The table below lists the volume per atom and band gap of 7 crystals of space group Cm that contain oxygen, all calculated with optB88-vdW in SIESTA.

\begin{tabular}{lrr}
\hline
crystal & volume per atom (Å³) & band gap (eV) \\
\hline
LaScNb2O8 & 13.47 & 2.71 \\
NbVO5 & 13.33 & 1.57 \\
LaScTa2O8 & 13.40 & 3.20 \\
Hf3GeO8 & 13.92 & 2.57 \\
Mg2CuGeO4 & 10.64 & 0.00 \\
AlGaIn2O6 & 12.19 & 1.15 \\
TaVCdO6 & 12.71 & 2.04 \\
\hline
\end{tabular}

For band gap, the extremes are LaScTa2O8 (3.20 eV), with the largest value, and Mg2CuGeO4 (0.00 eV), with the smallest value. In most cases, the crystals with a larger band gap also show a larger volume per atom. Exceptions exist. Take LaScTa2O8: its band gap, 3.20 eV, is larger than that of Hf3GeO8, 2.57 eV. Yet its volume per atom, 13.40 Å³, is smaller than that of Hf3GeO8, 13.92 Å³.